**Results for crystals that contain silver: minimum direct gaps**

The following 6 crystals that contain silver are shown with minimum direct gaps. The calculations used HSE06 and were run in VASP. Before these calculations, all crystal structures had been relaxed with LDA. Unlike the other values, the mean atomic mass follows directly from the formula.

| crystal | minimum direct gap (eV) | mean atomic mass (u) |
|---|---|---|
| Ag2Se (Pn-3m) | 2.67 | 98 |
| AgTcO4 (I4_1/a) | 2.34 | 45 |
| AlAgTe2 (I-42d) | 2.11 | 98 |
| InAgAsI (R3m) | 1.06 | 106 |
| NaAgSe (P4/nmm) | 1.07 | 70 |
| AlAgSeS (R3m) | 0.47 | 61 |

Of these crystals, Ag2Se has the largest minimum direct gap, at 2.67 eV. AlAgSeS has the smallest minimum direct gap, at 0.47 eV. Sorting these crystals by mean atomic mass gives no clear order in minimum direct gap.